## Table of density and volume per atom for crystals that contain molybdenum

For 13 crystals that contain molybdenum, PBE calculations in the unnamed plane-wave code yield the density and volume per atom shown in the table.

```
crystal	density (g/cm³)	volume per atom (Å³)
BaMo (P2_13)	7.67	25.26
KMo2 (Pnnm)	6.00	21.31
Hf2Mo (P6/mmm)	12.91	19.42
MoSe (rock salt)	8.17	17.78
WMo5 (P-3m1)	11.28	16.28
TiMo3Ge8 (C2/m)	8.15	15.57
RuMo3 (P-6m2)	10.45	15.45
ZnMo3 (P6_3/mmc)	9.51	15.42
Ga2Mo (P6/mmm)	8.49	15.34
Ru2Mo (cubic Laves)	10.99	15.01
Ru2Mo (P-3m1)	11.36	14.52
Ru5Mo (P-62m)	11.82	14.08
MoH3 (P6_322)	6.00	6.85
```

At 25.26 Å³, the volume per atom of BaMo is the largest in the set. MoH3 has the smallest, 6.85 Å³. Across the table, the density and the volume per atom vary without a clear connection. Density equals the mean atomic mass divided by the volume per atom. With the mass in u and the volume in Å³, multiplying the quotient by 1.6605 gives the density in g/cm³.